Computed elastic constant C13 and bulk modulus for a set of crystals of space group P3m1

Calculations with PET-MAD-S 1.6 in UPET provide the elastic constant C13 and bulk modulus of 6 crystals of space group P3m1, which are set out in the table below.

```json
[
  {"crystal": "Ga4In2Sb4AsP", "C13 (GPa)": 25.77, "bulk modulus (GPa)": 52},
  {"crystal": "MgHgS2", "C13 (GPa)": 39.16, "bulk modulus (GPa)": 56},
  {"crystal": "Cd2SiGeN4", "C13 (GPa)": 87.71, "bulk modulus (GPa)": 134},
  {"crystal": "Al2In4PN5", "C13 (GPa)": 89.54, "bulk modulus (GPa)": 133},
  {"crystal": "Nb2Mo2P3C", "C13 (GPa)": 129.15, "bulk modulus (GPa)": 199},
  {"crystal": "TiNbCN", "C13 (GPa)": 154.48, "bulk modulus (GPa)": 251}
]
```

Within this set, TiNbCN has the highest elastic constant C13, at 154.48 GPa, whereas Ga4In2Sb4AsP has the lowest elastic constant C13, at 25.77 GPa. There is a general tendency for the bulk modulus to increase along with the elastic constant C13: a higher elastic constant C13 usually goes together with a higher bulk modulus. The comparison between Al2In4PN5 and Cd2SiGeN4 does not fit this picture. The elastic constant C13 of Al2In4PN5 is 89.54 GPa, higher than the 87.71 GPa of Cd2SiGeN4, but the bulk modulus of Al2In4PN5 is lower, at 133 GPa compared with 134 GPa. The 3 crystals that contain nitrogen have a mean elastic constant C13 of 110.58 GPa, while the remaining ones have a mean of 64.69 GPa.